## Results for phosphorus-doped crystals: substitution energy and maximum gap near the Fermi level

The table lists substitution energy and maximum gap near the Fermi level for 7 phosphorus-doped crystals, calculated with PBE in ABINIT.

```
crystal,crystal structure,defect,substitution energy (eV),max. gap near the Fermi level (eV)
C,diamond,"P-doped, cell of 54 atoms",6.5,3.7
CsHSO4,P2_1/c,"P-doped, cell of 28 atoms",4.9,2.8
SiC,zinc blende,"P-doped, cell of 54 atoms",1.4,1.3
LiScS2,R-3m,"P-doped, cell of 28 atoms",3.0,1.3
Si5GeC6,P3m1,"P-doped, cell of 48 atoms",2.4,1.1
Si5SnC6,P3m1,"P-doped, cell of 36 atoms",1.9,0.7
Al2CS,R3m,"P-doped, −3.6% biaxial strain in the (0001) plane, cell of 28 atoms",0.2,0.5
```

In most cases a higher substitution energy comes with a larger maximum gap near the Fermi level. Not every pair follows this. For P-doped Si5GeC6 the substitution energy is 2.4 eV, for P-doped SiC it is 1.4 eV, yet the maximum gap near the Fermi level of P-doped Si5GeC6, at 1.1 eV, is smaller than the 1.3 eV of P-doped SiC. The maximum gap near the Fermi level is largest for P-doped C and smallest for P-doped Al2CS, at 3.7 eV and 0.5 eV. For each defect: neutral charge, atoms added or removed via the pure elements.